### Table of defect formation energy and maximum shift of a host atom for point defects in crystals that contain aluminium

We ran SevenNet-l3i5 calculations in SevenNet 0.13.0 on 20 point defects in crystals that contain aluminium, and the table shows the resulting defect formation energy and maximum shift of a host atom.

| crystal | crystal structure | defect | defect formation energy (eV) | max. shift of a host atom (Å) |
|---|---|---|---|---|
| Al3GaO6 | R3 | O vacancy (site 2 of 2), cell of 39 atoms | 6.97 | 0.53 |
| Sc3Al2InN6 | P3m1 | Al vacancy (site 2 of 2), cell of 47 atoms | 6.04 | 0.18 |
| AlInO3 | R3c | In-on-Al antisite, cell of 40 atoms | 4.29 | 0.20 |
| ScAl2GaO6 | R3 | Ga-on-Al antisite (site 1 of 2), cell of 40 atoms | 3.04 | 0.08 |
| Sc5Al3N8 | P-6m2 | N vacancy (site 4 of 5), cell of 47 atoms | 2.89 | 0.23 |
| AlGaAsP | Pmm2 | As interstitial, cell of 33 atoms | 2.65 | 1.17 |
| AlSb | Cmc2_1 | Sb interstitial, +0.5% biaxial strain in the (11-20) plane, cell of 33 atoms | 2.45 | 1.53 |
| AlGa2As3 | Cmc2_1 | Al-on-As antisite (next to 1 Al and 3 Ga), cell of 24 atoms | 2.09 | 0.07 |
| AlAs | zinc blende | Al-on-As antisite, cell of 54 atoms | 1.85 | 0.09 |
| Sc4AlN5 | R-3m | Li interstitial, cell of 41 atoms | 1.79 | 0.26 |
| AlIn5N6 | P3m1 | N vacancy (site 5 of 6), cell of 35 atoms | 1.70 | 0.15 |
| AlGaAsN | P3m1 | Al vacancy, cell of 35 atoms | 1.17 | 0.45 |
| AlGaIn2N4 | I-4 | O interstitial, cell of 33 atoms | 0.93 | 0.65 |
| AlNiCu2 | F-43m | Cu vacancy (next to 4 Cu and 4 Ni), cell of 31 atoms | 0.90 | 0.14 |
| LiAl | R-3m | Li vacancy, +2% biaxial strain in the (111) plane, cell of 31 atoms | 0.54 | 0.17 |
| BaAlCdSi2 | P3m1 | Al vacancy, cell of 29 atoms | 0.45 | 2.57 |
| Al2NiRu | Heusler | Ru-on-Ni antisite, cell of 32 atoms | -0.10 | 0.04 |
| AlCu | R-3m | Cu-on-Al antisite, cell of 36 atoms | -0.25 | 0.04 |
| Al7Cu | P2/m | Cu-on-Al antisite (site 5 of 5), cell of 32 atoms | -0.38 | 0.12 |
| Al2GaIn3N6 | P3m1 | F interstitial, cell of 37 atoms | -1.66 | 1.16 |

No clear trend links the defect formation energy to the maximum shift of a host atom in the data shown here. These energies describe neutral defects, where atoms are exchanged with the pure elements.